Values of minimum optical phonon frequency, Grüneisen parameter, Debye temperature and entropy at 298 K are given for 15 crystals that contain potassium. All were calculated with PBEsol in VASP 6.6.1.

| crystal | structure | min. optical phonon at Γ (cm⁻¹) | Grüneisen parameter at 300 K | elastic Debye temperature (K) | entropy at 298 K (J/(K·mol of atoms)) |
|---|---|---|---|---|---|
| K2IBr | P4/mmm | 34 | 1.7 | 147.75 | 51.94 |
| KCu4S3 | P4/mmm | 57 | 2.0 | 275.04 | 37.77 |
| KAuSe | Cmcm | 11 | 1.1 | 117.81 | 48.91 |
| KTcO4 | I4_1/a | 64 | 1.5 | 244.18 | 27.04 |
| K2AuSb | Cmcm | 32 | 1.4 | 137.25 | 49.89 |
| K3Cu3P2 | R-3m | 81 | 1.5 | 238.87 | 37.47 |
| KLaS2 | R-3m | 95 | 1.3 | 281.40 | 35.10 |
| KAuF4 | I4/mcm | 50 | 1.2 | 182.55 | 32.08 |
| KSnSb | P6_3mc | 29 | 1.1 | 176.81 | 46.92 |
| KSbO3 | R-3 | 131 | 1.1 | 368.19 | 21.56 |
| KYSe2 | R-3m | 101 | 1.4 | 264.43 | 38.57 |
| K4CdP2 | R-3m | 52 | 1.2 | 200.64 | 42.58 |
| K2O | antifluorite | 156 | 1.6 | 288.87 | 34.42 |
| KSnBi | P6_3mc | 30 | 1.2 | 149.35 | 50.68 |
| KAuTe | P6_3/mmc | 29 | 1.4 | 169.58 | 49.75 |

Crystals with a higher entropy at 298 K tend to have a lower Debye temperature. The tendency does not hold in every case. Compare KCu4S3 and KAuF4: the former has the higher entropy at 298 K (37.77 J/(K·mol of atoms) against 32.08 J/(K·mol of atoms)), but its Debye temperature is higher (275.04 K against 182.55 K). Across the table, the entropy at 298 K ranges from 21.56 J/(K·mol of atoms) for KSbO3 to 51.94 J/(K·mol of atoms) for K2IBr.